### Point defects in crystals that contain tantalum and their calculated distance to the site's neighbours and change in volume per atom

For 10 point defects in crystals that contain tantalum, the distance to the site's neighbours and change in volume per atom listed here were obtained from calculations with PET-MAD-S 1.6, carried out in UPET 0.3.1.

```
crystal     crystal structure                      defect  mean distance to neighbours (Å)  change in volume (%)
HfTa2C3                  Immm   V-doped, cell of 30 atoms                             2.20                -1.169
HfTaNbC3                 I4mm                     6.67% B                             2.28                 0.579
Ta2NbW5                  P2/m                      25% Hf                             2.82                 0.978
Ta                        bcc                    6.25% Hf                             2.92                 1.137
TaGe2                  P6_222  In-doped, cell of 27 atoms                             2.86                 1.803
ZrTa5C6                 P-3m1  Se-doped, cell of 48 atoms                             2.53                 2.513
TaN                   WC type   S-doped, cell of 36 atoms                             2.35                 2.691
TaNb2VN4                 Pmm2  Pb-doped, cell of 32 atoms                             2.39                 3.033
HfTa2Nb3N6               Amm2  Pb-doped, cell of 24 atoms                             2.45                 4.544
LaTaO4                 Cmc2_1                    12.5% Se                             2.69                11.243
```

The distance to the site's neighbours and the change in volume per atom do not appear to be related in any systematic way here.